Computed values of bulk modulus and Poisson's ratio for crystals of space group C2

This table holds calculated bulk modulus and Poisson's ratio for 13 crystals of space group C2. I ran the calculations in the unnamed code at the PBEsol level.

| crystal | bulk modulus (GPa) | Poisson's ratio |
|---|---|---|
| Al2Ag2Se3S | 55.26 | 0.35 |
| Ta2Zn3CdN6 | 113.58 | 0.35 |
| In2Cu2Se3S | 66.10 | 0.34 |
| La2TaNbS8 | 73.63 | 0.33 |
| Li2In4Bi2Se3S | 32.95 | 0.32 |
| ZnCu2SiSe2S2 | 82.40 | 0.32 |
| Li2Al2Te3Se | 31.85 | 0.31 |
| Ga2Cu2SeS3 | 83.16 | 0.31 |
| Ga3In2N5 | 164.52 | 0.29 |
| Ga3In2As5 | 58.96 | 0.26 |
| Hf6Ta2Si2GeC | 172.17 | 0.22 |
| Si2CO6 | 80.98 | 0.19 |
| Si3CO8 | 32.89 | 0.00 |

The bulk modulus ranges from 31.85 GPa for Li2Al2Te3Se to 172.17 GPa for Hf6Ta2Si2GeC. I see no clear relation between the bulk modulus and the Poisson's ratio in this table. Averaged over the 3 crystals that contain tantalum, the bulk modulus is 119.79 GPa. For the rest it is 68.91 GPa.